Using the unnamed code with PBEsol, we computed the maximum gap near the Fermi level and outward shift of the neighbours of 13 point defects in crystals that contain indium. The table gives the values.

| crystal | crystal structure | defect | max. gap near the Fermi level (eV) | mean outward shift of neighbours (Å) |
|---|---|---|---|---|
| ScInN2 | R-3m | In-on-Sc antisite, +1.6% biaxial strain in the (0001) plane, cell of 28 atoms | 1.8 | 0.045 |
| YSc2In2N5 | C2/m | Sc-on-In antisite, cell of 30 atoms | 1.3 | −0.061 |
| GaInS2 | Pmn2_1 | In-on-Ga antisite, cell of 32 atoms | 1.3 | 0.139 |
| Al4GaInN6 | Cm | Al vacancy (site 1 of 4), cell of 23 atoms | 1.3 | 0.160 |
| Sc5InN6 | P2/m | In-on-Sc antisite (site 2 of 3), cell of 24 atoms | 0.9 | 0.057 |
| ScAlIn3N5 | R3m | N vacancy (site 2 of 5), cell of 29 atoms | 0.8 | −0.118 |
| Al2GaInN4 | Cm | Ga vacancy (site 2 of 2), cell of 31 atoms | 0.8 | 0.206 |
| In7Te10 | R32 | In vacancy (site 3 of 3), cell of 33 atoms | 0.8 | −0.052 |
| Sc2InN3 | P-3m1 | In-on-Sc antisite (site 3 of 3), cell of 48 atoms | 0.7 | 0.049 |
| Al4GaIn7N12 | P3m1 | Ga-on-In antisite (site 1 of 3), cell of 24 atoms | 0.5 | −0.145 |
| GaInS3 | R3c | Ga-on-In antisite, cell of 40 atoms | 0.3 | −0.105 |
| GaInCu2O4 | P-3m1 | Ga vacancy, cell of 31 atoms | 0.3 | 0.199 |
| Ga5InP6 | Cm | In-on-P antisite (site 1 of 4), cell of 36 atoms | 0.3 | 0.177 |

No clear trend linked the maximum gap near the Fermi level to the outward shift of the neighbours in this set of crystals. The Ga vacancy in Al2GaInN4 came out with the largest outward shift of the neighbours, 0.206 Å, while the Ga-on-In antisite in Al4GaIn7N12 had the smallest outward shift of the neighbours, −0.145 Å.